A table of crystals of space group P-4m2 that contain phosphorus with their density and lattice parameter a

For 8 crystals of space group P-4m2 that contain phosphorus, the table gives the density and lattice parameter a. These are calculated values, obtained with PBEsol in ABINIT 10.8.3. The mean atomic mass column is read off the formula of each crystal and was not calculated.

| crystal | density (g/cm³) | mean atomic mass (u) | a (Å) |
|---|---|---|---|
| AlInP2 | 3.72 | 50.94 | 4.01 |
| YGaP2 | 3.66 | 55.14 | 4.04 |
| GaInP2 | 4.51 | 61.62 | 3.99 |
| AlIn3P4 | 4.27 | 61.92 | 4.08 |
| Al4Sb3P | 3.91 | 63.02 | 4.23 |
| GaIn3P4 | 4.65 | 67.26 | 4.07 |
| Ga4Sb3P | 5.34 | 84.39 | 4.21 |
| In4Sb3P | 5.52 | 106.94 | 4.50 |

Crystals with a higher mean atomic mass mostly have a larger lattice parameter a as well. One exception: GaInP2 has a higher mean atomic mass than AlInP2 (61.62 u against 50.94 u), while its lattice parameter a is smaller (3.99 Å against 4.01 Å).

Along Al4Sb3P 4.23 Å, Ga4Sb3P 4.21 Å, In4Sb3P 4.50 Å, where a single element moves down its group, the lattice parameter a changes direction on the way. The mean lattice parameter a is 4.31 Å for the 3 crystals that contain antimony and 4.04 Å for all the others.